# Crystals that contain lutetium: volume per atom, density and formation energy

The table below lists the volume per atom, density and formation energy of 16 crystals that contain lutetium, calculated with PBE in VASP 6.6.1. The mean atomic mass is obtained from the formula of each compound and is therefore not an outcome of the calculations.

| crystal | structure | volume per atom (Å³) | mean atomic mass (u) | density (g/cm³) | formation energy (eV/atom) |
|---|---|---|---|---|---|
| Li2LuInI6 | Fm-3m | 48.88 | 106.51 | 3.62 | -0.927 |
| LaLuSn6 | P4/mmm | 26.83 | 128.27 | 7.94 | -0.456 |
| DyLuPt2Bi2 | P-4m2 | 25.35 | 190.93 | 12.51 | -0.982 |
| LuAuSn | half-Heusler | 24.62 | 163.55 | 11.03 | -0.785 |
| LuGaSn | Imma | 23.23 | 121.13 | 8.66 | -0.324 |
| Lu2Ga3In3 | Pmm2 | 21.78 | 112.95 | 8.61 | -0.374 |
| LuPtSn | P-62m | 21.28 | 162.92 | 12.71 | -1.029 |
| Lu3InPt3Sn2 | Amm2 | 21.25 | 162.49 | 12.70 | -1.004 |
| Lu3ZrP4 | Pm-3m | 20.27 | 92.50 | 7.58 | -1.523 |
| LuMgZn2 | Heusler | 19.14 | 82.51 | 7.16 | -0.308 |
| La4Lu2ScAlO12 | Cm | 14.41 | 58.48 | 6.74 | -3.390 |
| Lu2GaInO6 | P-3m1 | 13.75 | 63.05 | 7.62 | -2.436 |
| LuScSiGeO7 | P1 | 12.73 | 39.33 | 5.13 | -2.910 |
| La2LuAl3O9 | Cmmm | 10.69 | 45.18 | 7.02 | -3.249 |
| LuTiB2O6 | R-3 | 10.45 | 34.05 | 5.41 | -2.866 |
| LuAl6GaO12 | R3 | 9.47 | 29.93 | 5.25 | -2.895 |

- Of all crystals listed, LuMgZn2 shows the highest formation energy (-0.308 eV/atom). At the other end of the range stands La4Lu2ScAlO12, with -3.390 eV/atom.
- The formation energy and the volume per atom show a broad tendency to go together. Crystals with a higher formation energy mostly also have a larger volume per atom.
- The trend does not hold for all pairs. The formation energy of LuMgZn2 is higher than that of DyLuPt2Bi2 (-0.308 eV/atom against -0.982 eV/atom), but its volume per atom is smaller (19.14 Å³ against 25.35 Å³).
- For the rest of the table the mean formation energy is -0.771 eV/atom, whereas for the 6 crystals that contain oxygen it is -2.958 eV/atom.

As is usual for PBE, the volumes are expected to be slightly larger than measured ones and the densities slightly smaller.